The table lists the minimum direct gap and formation energy of 14 crystals of space group Pmm2, calculated with PBEsol in GPAW. No calculation is needed for the mean atomic mass: the formula gives it.

| crystal | minimum direct gap (eV) | mean atomic mass (u) | formation energy (eV/atom) |
|---|---|---|---|
| Sr2ZrHfO6 | 3.76 | 54.09 | −3.3583 |
| Zr2HfSnO8 | 2.59 | 50.64 | −3.0456 |
| Zr3GeO8 | 2.10 | 39.52 | −2.9814 |
| SrZr2PbO6 | 3.39 | 57.33 | −2.9467 |
| HfTi2GeO8 | 2.21 | 39.57 | −2.8219 |
| ZrTiSnPbO6 | 2.10 | 56.10 | −2.4364 |
| Ti2AlAuO6 | 1.41 | 41.57 | −2.2430 |
| LaVPb2O6 | 1.34 | 70.02 | −2.0731 |
| ZrHf3S8 | 0.67 | 73.60 | −1.3864 |
| Mg4TeSe2S | 1.91 | 51.85 | −1.1456 |
| Zr3HfSe8 | 0.35 | 90.33 | −1.0897 |
| Cd4Te3S | 0.46 | 108.06 | −0.4238 |
| Ga5InAs6 | 0.19 | 76.08 | −0.2843 |
| GaB3SbAs3 | 0.28 | 56.08 | 0.1301 |

In most pairs of crystals, the one with the higher formation energy has the smaller minimum direct gap. Compare Mg4TeSe2S and LaVPb2O6: the formation energy is −1.1456 eV/atom against −2.0731 eV/atom, so higher for Mg4TeSe2S, but the minimum direct gap of Mg4TeSe2S, 1.91 eV, is larger than the 1.34 eV of LaVPb2O6. The 8 crystals that contain oxygen have a mean minimum direct gap of 2.36 eV, the others one of 0.64 eV. At the extremes of minimum direct gap stand Sr2ZrHfO6 with 3.76 eV and Ga5InAs6 with 0.19 eV.